Using VASP 6.6.1 with r2SCAN, we calculated the lattice thermal conductivity at 300 K, minimum direct gap and effective hole mass of 6 crystals of space group P-3m1. The results are tabulated here.

```
crystal     lattice thermal conductivity at 300 K (W/(m K))  minimum direct gap (eV)  hole mass (mₑ)
KIrS2                                                  18.6                      1.7             1.0
NaIrS2                                                 16.6                      1.6             0.9
LiIrS2                                                 13.7                      1.6             0.8
Sc2Al3InN6                                             12.5                      2.4             0.7
Sr2CaSe3                                                8.2                      3.3             0.5
Sr2CaTe3                                                5.7                      2.9             0.4
```

Sorting by lattice thermal conductivity at 300 K and sorting by effective hole mass give identical orders, with no exception. Lattice thermal conductivities at 300 K range from 5.7 W/(m K) for Sr2CaTe3 to 18.6 W/(m K) for KIrS2.